Here I collect 10 point defects in crystals that contain barium together with their substitution energy and maximum gap near the Fermi level. All values come from my own r2SCAN calculations in GPAW.

| crystal | crystal structure | defect | substitution energy (eV) | max. gap near the Fermi level (eV) |
|---|---|---|---|---|
| BaCuSi2P3 | P2_1/m | Sr-doped, cell of 42 atoms | 0.399 | 0.8 |
| BaAg2SnS4 | I222 | Bi-doped, cell of 32 atoms | 1.721 | 0.8 |
| BaMg2P2 | P-3m1 | Cu-doped, cell of 30 atoms | 2.391 | 1.2 |
| K3BaSe2Cl | P4/mmm | S-doped, cell of 28 atoms | 2.357 | 1.6 |
| BaS2 | C2/c | Se-doped, cell of 24 atoms | 0.170 | 1.8 |
| BaWO4 | I4_1/a | Cl-doped, cell of 24 atoms | 3.225 | 2.9 |
| BaH2 | Pnma | La-doped, cell of 24 atoms | 0.644 | 3.1 |
| BaNa2S2 | P-3m1 | Se-doped, cell of 30 atoms | 0.135 | 3.5 |
| Ba2ZrHfO6 | P4/mmm | Sr-doped, cell of 30 atoms | 0.178 | 3.9 |
| BaMoO4 | I4_1/a | Na-doped, cell of 24 atoms | 6.264 | 4.3 |

If I average the maximum gap near the Fermi level over the 3 crystals that contain oxygen, I get 3.7 eV. For the rest the mean is 1.8 eV. A plot of maximum gap near the Fermi level against substitution energy for these crystals would show no clear trend.